The values in this table come from PBE calculations in VASP and cover the mean nearest-neighbour distance, minimum optical phonon frequency and band gap of 12 crystals that contain phosphorus.

| crystal | mean nearest-neighbour distance (Å) | min. optical phonon at Γ (cm⁻¹) | band gap (eV) |
|---|---|---|---|
| In4PN3 (P-43m) | 2.2626 | 93.9 | 0.00 |
| SnP3 (R-3m) | 2.3508 | 72.6 | 0.00 |
| KNi2PBr (I4mm) | 2.5502 | -36.1 | 0.00 |
| BeInP (P4/nmm) | 2.4956 | 32.7 | 0.00 |
| NiP (NiAs type) | 2.3350 | 101.9 | 0.00 |
| Cs4VInP4 (I222) | 2.7929 | 29.7 | 0.23 |
| LiMgP (Pnma) | 2.5494 | 114.6 | 0.56 |
| B4P3N (P-43m) | 1.7958 | 333.2 | 0.60 |
| GaIn2P3 (C222_1) | 2.4593 | 64.8 | 0.72 |
| KZnP (P6_3/mmc) | 2.7436 | 53.1 | 0.84 |
| ZrCoP (half-Heusler) | 2.4686 | 254.6 | 1.28 |
| Al2Ga3P5 (I-4m2) | 2.3823 | 79.5 | 1.57 |

- In general, the mean nearest-neighbour distance falls as the minimum optical phonon frequency rises, although not in every case.
- Counter to this tendency, the mean nearest-neighbour distance of LiMgP (2.5494 Å) is larger than that of SnP3 (2.3508 Å), even though the minimum optical phonon frequency of LiMgP is higher (114.6 cm⁻¹ vs 72.6 cm⁻¹).
- B4P3N has the highest minimum optical phonon frequency in the table, at 333.2 cm⁻¹, and KNi2PBr the lowest, at -36.1 cm⁻¹.

Measured band gaps are usually larger than those from PBE. Negative entries in the phonon table represent imaginary frequencies. Any such mode indicates that the structure, as given, is not stable.